### Values of density, formation energy and lattice parameter a for crystals of space group Fm-3m that contain oxygen

The table below lists the density, formation energy and lattice parameter a of 7 crystals of space group Fm-3m that contain oxygen, calculated with MACE-MPA-0 in MACE 0.3.16. As a quantity determined by the formula, the mean atomic mass is not among the calculated results.

| crystal | density (g/cm³) | mean atomic mass (u) | formation energy (eV/atom) | a (Å) |
|---|---|---|---|---|
| BaSrHf2O6 | 7.74 | 67.8 | −3.522 | 8.3467 |
| Ba2ScNbO6 | 5.85 | 50.9 | −3.221 | 8.3272 |
| NaLaZr2O6 | 5.09 | 44.0 | −3.158 | 8.3118 |
| Ba2MgTeO6 | 6.18 | 52.3 | −2.423 | 8.2497 |
| NaHf2BiO6 | 8.22 | 68.5 | −2.686 | 8.2115 |
| ZrTiSn2O6 | 5.85 | 47.3 | −2.375 | 8.1243 |
| BaTi2SnO6 | 5.85 | 44.8 | −2.788 | 7.9794 |

Crystals with a higher formation energy generally have a smaller lattice parameter a. The tendency does not hold for Ba2MgTeO6 and BaTi2SnO6: Ba2MgTeO6 has the higher formation energy of the two, −2.423 eV/atom against −2.788 eV/atom, but its lattice parameter a, 8.2497 Å, is larger than that of BaTi2SnO6, 7.9794 Å. Of the crystals listed, ZrTiSn2O6 has the highest formation energy, at −2.375 eV/atom, and BaSrHf2O6 has the lowest, at −3.522 eV/atom.